Crystals that contain tungsten and their calculated Fermi velocity, mean nearest-neighbour distance and formation energy

This table contains the Fermi velocity, mean nearest-neighbour distance and formation energy of 6 crystals that contain tungsten. All values were obtained from calculations with PBE in GPAW.

| crystal | structure | mean Fermi velocity (×10⁵ m/s) | mean nearest-neighbour distance (Å) | formation energy (eV/atom) |
|---|---|---|---|---|
| WN | rock salt | 8.1 | 2.1744 | 0.31 |
| TaCoW | P3m1 | 3.0 | 2.6525 | 0.28 |
| NbWSb2 | P-6m2 | 3.3 | 2.7641 | 0.25 |
| VWGe2 | Pmm2 | 3.5 | 2.5929 | 0.04 |
| TiW | P2_1/m | 3.2 | 2.7247 | -0.02 |
| NbWC2 | R-3m | 6.9 | 2.2021 | -0.24 |

Of the crystals in the table, WN has the highest Fermi velocity (8.1 ×10⁵ m/s) and TaCoW the lowest (3.0 ×10⁵ m/s). A tendency can be observed for the Fermi velocity to be lower in crystals whose mean nearest-neighbour distance is larger, though not without exceptions. Compared with TaCoW, NbWSb2 has the larger mean nearest-neighbour distance (2.7641 Å against 2.6525 Å) and nevertheless the higher Fermi velocity (3.3 ×10⁵ m/s against 3.0 ×10⁵ m/s), contrary to the tendency.